# Minimum optical phonon frequency, longitudinal speed of sound and bulk modulus for a set of crystals that contain magnesium

Given: the minimum optical phonon frequency, longitudinal speed of sound and bulk modulus of 7 crystals that contain magnesium, as calculated with PET-OMat-S in UPET 0.3.1. Unlike the other columns, the mean atomic mass comes from the formula, not from the calculations.

| crystal | structure | min. optical phonon at Γ (cm⁻¹) | longitudinal speed of sound (km/s) | mean atomic mass (u) | bulk modulus (GPa) |
|---|---|---|---|---|---|
| Mg2Pb | antifluorite | 160.4 | 3.39 | 85.27 | 32 |
| Mg2Cd3TeS4 | I-4m2 | 29.8 | 4.20 | 64.17 | 49 |
| Mg6SnAs | Amm2 | 46.6 | 4.09 | 42.43 | 37 |
| Mg2GeSnN4 | Pc | 121.1 | 6.95 | 37.00 | 128 |
| MgTi4NiO8 | F-43m | 130.8 | 7.27 | 28.75 | 153 |
| MgCoF4 | Cmmm | 39.3 | 6.21 | 26.54 | 96 |
| MgSiO3 | R3c | 260.1 | 10.11 | 20.08 | 214 |

The longitudinal speed of sound and the bulk modulus put the crystals in one and the same order. The longitudinal speed of sound ranges from 3.39 km/s for Mg2Pb to 10.11 km/s for MgSiO3.